Below you will find 12 point defects in crystals that contain oxygen, each with its change in volume per atom and distance to the site's neighbours as calculated in UPET with PET-OMat-S+D3(BJ).

| crystal | crystal structure | defect | change in volume (%) | mean distance to neighbours (Å) |
|---|---|---|---|---|
| BaSrTi2O6 | Amm2 | 16.7% N | 0.94 | 1.962 |
| SiGeN2O | P2_1 | 12.5% S | 4.15 | 2.298 |
| MgZn2O3 | Cmc2_1 | 16.7% N | 0.86 | 1.997 |
| AlGa3O6 | Cm | 16.7% Sn | 6.22 | 2.144 |
| Ba3Nb2O8 | R-3m | Hf-doped, cell of 26 atoms | 0.62 | 1.941 |
| AlGaO3 | Cm | 25% Sn | 6.28 | 2.173 |
| Zr3HfO8 | Pmm2 | V-doped, cell of 24 atoms | −0.90 | 1.901 |
| Hf2TiO6 | C222 | 25% Ag | −11.30 | 1.960 |
| Zn5CdO6 | P3m1 | 16.7% P | 7.84 | 2.335 |
| Bi2SeO2 | I4/mmm | Br-doped, cell of 25 atoms | 1.47 | 3.568 |
| SnSiO4 | I4_1/amd | 25% Ta | −0.78 | 2.131 |
| MgZnO2 | Cm | 25% Li, −2% biaxial strain in the (10-10) plane | −1.29 | 1.968 |

The change in volume per atom ranges from −11.30 % for Hf2TiO6 with 25% Ag up to 7.84 % for Zn5CdO6 with 16.7% P. As a rough guide, the crystals whose change in volume per atom is larger are mostly also the ones whose distance to the site's neighbours is larger. Compare BaSrTi2O6 with 16.7% N with SnSiO4 with 25% Ta: the change in volume per atom is 0.94 % for BaSrTi2O6 with 16.7% N and −0.78 % for SnSiO4 with 25% Ta, so BaSrTi2O6 with 16.7% N has the larger change in volume per atom. Even so, its distance to the site's neighbours of 1.962 Å is smaller than the 2.131 Å of SnSiO4 with 25% Ta.